Longitudinal speed of sound and mean nearest-neighbour distance of crystals of space group Cm that contain tellurium, computed values

For 9 crystals of space group Cm that contain tellurium, the longitudinal speed of sound and mean nearest-neighbour distance given here were obtained from PET-OMat-S+D3(BJ) calculations carried out with UPET 0.3.1. The column of mean atomic masses is taken from the formulas and does not come from the calculations.

| crystal | longitudinal speed of sound (km/s) | mean atomic mass (u) | mean nearest-neighbour distance (Å) |
|---|---|---|---|
| Mg5PbTe2Se4 | 3.370 | 75 | 2.622 |
| MnZnTe2 | 3.350 | 94 | 2.655 |
| MnCdTe2 | 3.197 | 106 | 2.727 |
| Cd4HgTe2Se3 | 3.169 | 114 | 2.689 |
| Cd3HgTe2SeS | 3.114 | 113 | 2.638 |
| BiSbTe2Se | 2.943 | 133 | 2.974 |
| InBi2SbTe3Se3 | 2.901 | 127 | 2.871 |
| InBi2SbTe4Se2 | 2.858 | 132 | 2.930 |
| Hg4Te3Se | 2.634 | 158 | 2.762 |

Among the entries, Mg5PbTe2Se4 has the highest longitudinal speed of sound at 3.370 km/s, while Hg4Te3Se has the lowest, at 2.634 km/s. The longitudinal speed of sound and the mean atomic mass tend to move in opposite directions: where the longitudinal speed of sound is higher, the mean atomic mass is mostly lower. Cd4HgTe2Se3 and Cd3HgTe2SeS go against this: Cd4HgTe2Se3 has the higher longitudinal speed of sound of the two (3.169 km/s against 3.114 km/s), yet its mean atomic mass is higher (114 u against 113 u). The 3 crystals that contain antimony have a mean longitudinal speed of sound of 2.901 km/s, while the remaining ones average 3.139 km/s.